The table below lists density, maximum zone-centre phonon frequency without LO shift and minimum optical phonon frequency for 7 crystals of space group I4/m that contain oxygen, all calculated with rigid-ion Morse in LAMMPS.

| crystal | density (g/cm³) | max. phonon at Γ, no LO shift (cm⁻¹) | min. optical phonon at Γ (cm⁻¹) |
|---|---|---|---|
| Ba4SrO5 | 5.9 | 384.0 | 88.56 |
| Sr2ZrSnO6 | 5.8 | 902.8 | -45.33 |
| Ba4CaO5 | 5.8 | 413.0 | -83.34 |
| Ca2TiSnO6 | 4.8 | 889.0 | -124.41 |
| Mg2ZrSnO6 | 4.8 | 987.5 | -250.90 |
| Ca2ZrTiO6 | 4.3 | 933.7 | -138.60 |
| Ca4ZnO5 | 4.0 | 563.4 | -146.89 |

- The density is highest for Ba4SrO5, at 5.9 g/cm³, and lowest for Ca4ZnO5, at 4.0 g/cm³.
- In most cases a higher minimum optical phonon frequency goes along with a higher density.
- Compare Ca2ZrTiO6 with Mg2ZrSnO6: Ca2ZrTiO6 has the higher minimum optical phonon frequency, -138.60 cm⁻¹ against -250.90 cm⁻¹, and still its density is lower, 4.3 g/cm³ against 4.8 g/cm³.
- Taking the 4 crystals that contain calcium as one group, their mean density is 4.7 g/cm³, while the rest of the table averages 5.5 g/cm³.

A quick note on the table: negative frequencies stand for imaginary ones. An imaginary frequency means the structure is not stable in this form.